We run FLEUR MaX-R8.1 with PBE on 9 crystals that contain zinc and report their calculated Fermi velocity and density of states near the Fermi level in the table. Unlike the other columns, the mean atomic mass depends only on the formula.

\begin{tabular}{lrrrr}
\hline
crystal & structure & mean Fermi velocity (×10⁵ m/s) & mean atomic mass (u) & DOS within 0.2 eV of the Fermi level (states/eV per atom) \\
\hline
ZnFe2Co & P4/mmm & 3.483 & 59.00 & 0.556 \\
ZnFeNi2 & Pmmm & 3.742 & 59.65 & 0.667 \\
Mn2ZnAu & P4/mmm & 4.407 & 93.06 & 0.608 \\
Ta2ZnGe & Pmmm & 5.099 & 124.98 & 0.478 \\
ZnPbTe2 & R-3m & 5.548 & 131.94 & 0.171 \\
LuZnAlPd & F-43m & 6.312 & 93.44 & 0.410 \\
ZnPd & CsCl type & 6.562 & 85.90 & 0.434 \\
Li3Zn & Fm-3m & 7.511 & 21.55 & 0.451 \\
Zn2Pt & antifluorite & 10.408 & 108.61 & 0.290 \\
\hline
\end{tabular}

Crystals with a higher density of states near the Fermi level mostly have a lower Fermi velocity. One exception involves Li3Zn and ZnPbTe2. The density of states near the Fermi level of Li3Zn is higher (0.451 states/eV per atom against 0.171 states/eV per atom), but its Fermi velocity is higher (7.511 ×10⁵ m/s against 5.548 ×10⁵ m/s). At 0.667 states/eV per atom, the density of states near the Fermi level of ZnFeNi2 exceeds that of every other crystal here, and at 0.171 states/eV per atom, the density of states near the Fermi level of ZnPbTe2 falls below all the rest.